This log entry collects the density of states near the Fermi level and degree of spin polarisation near the Fermi level of 6 crystals of three elements, calculated at the BEEF-vdW level in VASP 6.6.1. The mean atomic mass is not a calculated result but follows directly from the formula.

```
crystal            mean atomic mass (u)  DOS within 0.2 eV of the Fermi level (states/eV per atom)  degree of spin polarisation (%)
La2NiO4 (I4/mmm)                  57.22                                                       0.29                             59.1
Ga4CoIr3 (Im-3m)                 114.31                                                       0.38                             41.8
SrNi2O3 (Cmmm)                    42.17                                                       0.68                             44.6
LaMnGe (P4/nmm)                   88.83                                                       0.86                             66.6
MnGa4Ir3 (Im-3m)                 113.81                                                       0.57                             65.2
FeCo2Pb (Heusler)                 95.23                                                       1.03                             65.6
```

As a rule, though with exceptions, the degree of spin polarisation near the Fermi level is higher in crystals whose density of states near the Fermi level is higher. Not every pair follows the tendency. The density of states near the Fermi level of Ga4CoIr3 is higher than that of La2NiO4 (0.38 states/eV per atom versus 0.29 states/eV per atom), while its degree of spin polarisation near the Fermi level of 41.8 % is lower than the 59.1 % of La2NiO4. Looking down the degree of spin polarisation near the Fermi level column, the values run from 41.8 % for Ga4CoIr3 to 66.6 % for LaMnGe.